## Calculated volume per atom, lattice parameter b and density of crystals of space group P-1

We computed the volume per atom, lattice parameter b and density of 9 crystals of space group P-1 with PBE+D3(BJ) in the unnamed code. The values are listed below.

```
crystal        volume per atom (Å³)   b (Å)  density (g/cm³)
ZnSn3O4                      17.330  5.9880             5.82
ZrHf2PtS8                    20.799  6.7359             5.99
Sn3Se2S4                     23.616  6.4511             5.02
Sb4As4Te6Se5S                26.727  8.0660             6.15
Cd3Br2Cl4                    26.643  6.7511             4.42
Re3Se4Cl                     21.813  6.6172             8.66
SbI3Cl8                      31.896  7.1244             3.41
Sb2As2Te3SeS2                26.268  8.0054             5.81
V2O5                         13.290  6.5584             3.25
```

In most cases, a larger volume per atom goes together with a larger lattice parameter b. The trend does not hold for Sn3Se2S4 and ZrHf2PtS8. Although Sn3Se2S4 has the larger volume per atom of the two (23.616 Å³ against 20.799 Å³), its lattice parameter b is smaller than that of ZrHf2PtS8 (6.4511 Å against 6.7359 Å). For the 3 crystals that contain antimony, the mean lattice parameter b comes to 7.7319 Å. The other crystals give a mean of 6.5170 Å.